Below are 15 crystals that contain antimony. The formation energy, maximum zone-centre phonon frequency without LO shift and mean nearest-neighbour distance in the table come from SevenNet-l3i5 calculations run in SevenNet.

```
crystal      structure  formation energy (eV/atom)  max. phonon at Γ, no LO shift (cm⁻¹)  mean nearest-neighbour distance (Å)
NbSb2O6           Pbca                       -1.71                                   864                               2.0266
GaBSbAs           P3m1                        0.14                                   661                               2.2826
Al3Ga2Sb2P3        R3m                       -0.33                                   417                               2.4409
Co8Sb3As          P4mm                       -0.03                                   262                               2.4482
Al3Ga3SbAs5       P3m1                       -0.36                                   354                               2.5045
Ga4Sb2AsP          R3m                       -0.22                                   333                               2.5046
GaCdSbSe           R3m                       -0.39                                   195                               2.6014
SrSbP           P4/nmm                       -0.71                                   342                               2.6747
TaNb3Sb2As2       Pmm2                       -0.35                                   252                               2.7020
GaHgSbTe           R3m                       -0.17                                   161                               2.7215
AlGa3In2Sb6       P3m1                       -0.12                                   253                               2.7240
In4Sb3As         P-4m2                       -0.14                                   190                               2.8105
GaAg6Sb           Pmm2                        0.01                                   135                               2.9232
Li2BiSbTe4        Pmma                       -0.41                                   206                               2.9690
Zr6AlSb           C2/m                       -0.35                                   242                               3.0521
```

There is a tendency for the mean nearest-neighbour distance to be smaller where the maximum zone-centre phonon frequency without LO shift is higher. AlGa3In2Sb6 and GaCdSbSe go against this: the maximum zone-centre phonon frequency without LO shift of AlGa3In2Sb6 is higher (253 cm⁻¹ against 195 cm⁻¹), yet its mean nearest-neighbour distance is larger (2.7240 Å against 2.6014 Å). GaAg6Sb sits at the low end with a maximum zone-centre phonon frequency without LO shift of 135 cm⁻¹, and NbSb2O6 at the high end with 864 cm⁻¹.